# Table of minimum direct gap and volume per atom for crystals that contain magnesium

Each row of the table is one of 14 crystals that contain magnesium. The columns give the minimum direct gap and volume per atom. All entries were obtained with PW91 in VASP 6.6.1.

| crystal | minimum direct gap (eV) | volume per atom (Å³) |
|---|---|---|
| MgSe (rock salt) | 2.4 | 20.843 |
| MgH2 (rutile) | 4.6 | 10.138 |
| MgSnB2O6 (R-3) | 3.7 | 9.899 |
| MgSc2O4 (spinel) | 3.8 | 12.200 |
| MgCdTeS (P3m1) | 0.6 | 29.793 |
| MgSiO3 (C2/c) | 4.8 | 11.082 |
| Mg2ScNbO6 (P4/mmm) | 1.6 | 12.919 |
| MgCdSe2 (R-3m) | 0.8 | 22.351 |
| Mg2Si (antifluorite) | 1.9 | 21.429 |
| MgO (rock salt) | 4.6 | 9.543 |
| MgSnO3 (R-3) | 2.8 | 11.670 |
| Mg3SeS2 (P3m1) | 2.7 | 24.229 |
| MgGa2O4 (spinel) | 3.1 | 10.773 |
| MgIn2O4 (spinel) | 1.9 | 13.215 |

In most pairs of crystals, the one with the larger minimum direct gap has the smaller volume per atom. Mg3SeS2 does not fit this pattern when set beside Mg2ScNbO6. Its minimum direct gap is larger, 2.7 eV against 1.6 eV. Its volume per atom is larger, 24.229 Å³ against 12.919 Å³. A further counterexample is MgSiO3 compared with MgSnB2O6. The minimum direct gap of MgSiO3 is 4.8 eV. The minimum direct gap of MgSnB2O6 is 3.7 eV. Even so, the volume per atom of MgSiO3 is larger: 11.082 Å³ for MgSiO3 against 9.899 Å³ for MgSnB2O6. The largest minimum direct gap in the table belongs to MgSiO3, with 4.8 eV. The smallest belongs to MgCdTeS, with 0.6 eV.